The following table contains the volume per atom and degree of spin polarisation near the Fermi level of 14 crystals of space group P4/mmm. These values were obtained by calculation with AM05, run in VASP 6.6.1.

| crystal | volume per atom (Å³) | degree of spin polarisation (%) |
|---|---|---|
| Sr2ZrRuO6 | 13.06 | 12.21 |
| MnFeNi5Pd | 11.29 | 35.13 |
| FeNi5PdRe | 11.52 | 36.29 |
| MnPd | 14.39 | 39.24 |
| TiNbAl2Co4 | 12.35 | 44.27 |
| Mn2ZnNi | 12.27 | 47.29 |
| Al5CoW2 | 14.18 | 55.32 |
| FePd | 13.13 | 57.69 |
| CrInCN | 11.14 | 57.72 |
| CoPt | 12.83 | 61.59 |
| CoPd | 12.62 | 76.74 |
| K2FeAuH6 | 11.97 | 80.63 |
| K2LiFeH6 | 11.38 | 81.03 |
| K2FeAgH6 | 11.80 | 81.47 |

The highest degree of spin polarisation near the Fermi level in the table was that of K2FeAgH6 (81.47 %), and the lowest was that of Sr2ZrRuO6 (12.21 %). No clear relation between the volume per atom and the degree of spin polarisation near the Fermi level was apparent in this table. The degree of spin polarisation near the Fermi level of Sr2ZrRuO6 was 12.21 % and that of FePd was 57.69 %, a clear difference, while their volume per atom was nearly equal at 13.06 Å³ and 13.13 Å³.